## Computed minimum direct gap and effective electron mass for crystals of three elements

The minimum direct gap and effective electron mass reported here for 15 crystals of three elements are calculated values. They were obtained with CP2K 2026.2, using PBE+D3(BJ). The structures used here were obtained from a previous relaxation with r2SCAN. The mean atomic mass depends only on the chemical formula and is therefore not a result of the calculations.

| crystal | structure | mean atomic mass (u) | minimum direct gap (eV) | electron mass (mₑ) |
|---|---|---|---|---|
| AlGa4As5 | R3m | 68.0 | 0.636 | 0.040 |
| Ge5SnN8 | R-3m | 42.4 | 1.405 | 0.175 |
| Si11GeN16 | P1 | 21.6 | 4.534 | 0.665 |
| Al3SbAs2 | I-4m2 | 58.8 | 1.244 | 0.141 |
| Al2In3Sb5 | C2 | 100.7 | 0.353 | 0.025 |
| Al2B3Sb5 | C2 | 69.5 | 1.328 | 0.297 |
| LiInSe2 | I-42d | 69.9 | 1.628 | 0.213 |
| Mg2Ge3O8 | C2/m | 30.3 | 3.547 | 0.324 |
| B3PN2 | Imm2 | 15.2 | 0.863 | 0.329 |
| LiInTe2 | I-42d | 94.2 | 1.387 | 0.172 |
| In2Ge2O7 | Fd-3m | 44.3 | 1.506 | 0.188 |
| K2TeBr6 | P4/mnc | 76.1 | 2.376 | 0.618 |
| CsCu2Br3 | Cmcm | 83.3 | 1.469 | 0.324 |
| K2SnBr6 | P4/mnc | 75.1 | 1.531 | 0.454 |
| Al2Ga3Sb5 | C2 | 87.2 | 0.591 | 0.037 |

- Where the minimum direct gap is larger, the effective electron mass is mostly larger too.
- Counter to this tendency, the effective electron mass of In2Ge2O7 (0.188 mₑ) is smaller than that of B3PN2 (0.329 mₑ), even though the minimum direct gap of In2Ge2O7 is larger (1.506 eV vs 0.863 eV).
- An additional case in which the trend is not obeyed is given by LiInSe2 and CsCu2Br3. Of the two, the larger minimum direct gap is found for LiInSe2, at 1.628 eV versus 1.469 eV, while the effective electron mass of LiInSe2 is smaller, at 0.213 mₑ versus 0.324 mₑ.
- Averaged over the 3 crystals that contain bromine, the effective electron mass is 0.465 mₑ. For the other crystals, the average is 0.217 mₑ.
- The effective electron mass ranges from 0.025 mₑ for Al2In3Sb5 to 0.665 mₑ for Si11GeN16.